For 13 crystals that contain silicon, we calculated the density and volume per atom with revTPSS in VASP, and the results are collected in the table below.

| crystal | density (g/cm³) | volume per atom (Å³) |
|---|---|---|
| Ti2VMoSi4 (Pmmm) | 5.34 | 13.79 |
| SiGe7 (P3m1) | 4.90 | 22.74 |
| TaNi3Si3Ge (Pm) | 8.17 | 13.06 |
| Zr3Ta2Si3 (P6_3/mcm) | 8.52 | 17.54 |
| TiSi2SnO8 (Pmmm) | 4.93 | 9.85 |
| SnSiO4 (I4_1/a) | 5.97 | 9.77 |
| WSi2 (I4/mmm) | 9.96 | 13.34 |
| SiO2 (C222_1) | 2.11 | 15.74 |
| LiAlSi (half-Heusler) | 2.00 | 17.16 |
| Mg2SiO4 (spinel) | 3.51 | 9.50 |
| CoPtSi (half-Heusler) | 11.60 | 13.46 |
| Fe3Si (Cu3Au type) | 7.36 | 11.03 |
| HfVSiC (R3m) | 8.37 | 13.37 |

For these crystals, knowing the volume per atom gives little indication of the density. Mean atomic mass in u divided by volume per atom in Å³, times 1.6605, gives the density in g/cm³. Of all entries, SiGe7 has the largest volume per atom (22.74 Å³) and Mg2SiO4 the smallest (9.50 Å³). A mean volume per atom of 11.21 Å³ is found for the 4 crystals that contain oxygen, and one of 15.05 Å³ for all others.